**Calculated lattice parameter b and volume per atom of crystals of space group Cmcm that contain tin**

This table holds 6 crystals of space group Cmcm that contain tin. Its columns give the lattice parameter b and volume per atom. All values came from LDA calculations in VASP.

| crystal | b (Å) | volume per atom (Å³) |
|---|---|---|
| BaSn | 12.36 | 37.0 |
| KSn | 12.74 | 37.7 |
| WSiSn | 8.38 | 16.1 |
| CaSn2O5 | 10.71 | 14.0 |
| CaSn | 11.30 | 28.3 |
| MgSn2O5 | 10.29 | 12.8 |

A larger lattice parameter b generally went with a larger volume per atom. This was a tendency, not a strict rule. CaSn2O5 went against this. Its lattice parameter b was larger than that of WSiSn (10.71 Å against 8.38 Å). Yet its volume per atom was smaller: 14.0 Å³ against 16.1 Å³.